**Computed band gap, basal-plane phonon-limited electron mobility at 300 K, effective electron mass and volume per atom for crystals of three elements**

I calculated the band gap, basal-plane phonon-limited electron mobility at 300 K, effective electron mass and volume per atom of 13 crystals of three elements with r2SCAN in VASP 6.6.1 and list the results in the table below. The mobility also draws on other calculations: HSE06 bands from VASP, and GGA electron–phonon couplings from Quantum ESPRESSO.

```
crystal	structure	band gap (eV)	basal-plane phonon-limited electron mobility at 300 K (cm²/(V s))	electron mass (mₑ)	volume per atom (Å³)
SrCa2S3	P-3m1	2.81	65	0.42	24.6
Zr2CN4	P-3m1	2.33	49	0.73	12.6
ZnBeTe2	P3m1	2.14	106	0.36	25.6
HfSnS4	I-4	1.92	42	0.61	29.2
Al2AsP	R3m	1.72	485	0.32	21.6
Ga2AsP	R3m	1.45	1803	0.13	21.5
MgCdO2	R3m	1.18	188	0.24	14.0
BaPH	R3m	1.08	40	0.45	24.8
B2SeC	I-42d	1.06	816	0.34	9.9
Al2GaSb3	I-4m2	1.04	4160	0.11	29.3
Ba2AuN	R3m	1.03	139	0.44	28.1
BaAsH	R3m	0.96	42	0.42	26.4
SrSbH	R3m	0.61	71	0.35	26.7
```

- At the upper end of the basal-plane phonon-limited electron mobility at 300 K values lies Al2GaSb3 with 4160 cm²/(V s). At the lower end lies BaPH with 40 cm²/(V s).
- A higher basal-plane phonon-limited electron mobility at 300 K mostly goes along with a smaller effective electron mass in this set.
- An exception is found for Zr2CN4 and BaPH: the basal-plane phonon-limited electron mobility at 300 K of Zr2CN4 is higher (49 cm²/(V s) against 40 cm²/(V s)), yet its effective electron mass is larger (0.73 mₑ against 0.45 mₑ).